### Calculated maximum zone-centre phonon frequency without LO shift, Debye temperature and density for crystals that contain cobalt

We start from 15 crystals that contain cobalt. For each of them the table gives the maximum zone-centre phonon frequency without LO shift, Debye temperature and density, calculated at the EAM level with LAMMPS.

| crystal | structure | max. phonon at Γ, no LO shift (cm⁻¹) | elastic Debye temperature (K) | density (g/cm³) |
|---|---|---|---|---|
| CoPt | P4/mmm | 244.56 | 289.08 | 16.373 |
| Fe3CoPt3 | Cm | 258.20 | 219.21 | 15.487 |
| Co3Pd3Pt2 | P4mm | 257.17 | 305.14 | 13.793 |
| TaCo3 | Cu3Au type | 285.26 | 376.01 | 12.042 |
| Ta2Co9Mo | R3m | 295.82 | 324.45 | 11.206 |
| Fe2CoNi2Pd3 | Amm2 | 258.00 | 322.08 | 9.835 |
| CoAg | NiAs type | 236.46 | 311.99 | 9.687 |
| CoCuAg2 | C2/m | 225.37 | 289.04 | 9.618 |
| Co11Pd3 | P3m1 | 309.38 | 358.19 | 9.506 |
| Co9Ag | Amm2 | 302.51 | 366.87 | 8.976 |
| CoNiCu2 | Pmmm | 301.91 | 408.45 | 8.924 |
| CoNiCu | C2 | 309.26 | 420.07 | 8.906 |
| FeCo4 | C2/m | 292.40 | 368.81 | 8.641 |
| Fe3CoNi3 | Cm | 289.64 | 368.98 | 8.502 |
| Fe4Co3 | R-3m | 285.04 | 318.72 | 8.314 |

Of the crystals in the table, Co11Pd3 has the highest maximum zone-centre phonon frequency without LO shift, 309.38 cm⁻¹, and CoCuAg2 has the lowest, 225.37 cm⁻¹. In most cases, the crystal with the higher maximum zone-centre phonon frequency without LO shift also has the higher Debye temperature.

Fe3CoPt3 and CoAg go against this. The maximum zone-centre phonon frequency without LO shift is higher for Fe3CoPt3 (258.20 cm⁻¹) than for CoAg (236.46 cm⁻¹), whereas the Debye temperature of Fe3CoPt3, 219.21 K, is lower than that of CoAg, 311.99 K. Fe3CoPt3 (258.20 cm⁻¹) and Fe2CoNi2Pd3 (258.00 cm⁻¹) are close in maximum zone-centre phonon frequency without LO shift, yet they stand well apart in Debye temperature, at 219.21 K and 322.08 K. Split the table into the 3 crystals that contain platinum and the rest. The mean maximum zone-centre phonon frequency without LO shift is 253.31 cm⁻¹ in the first group and 282.59 cm⁻¹ in the second.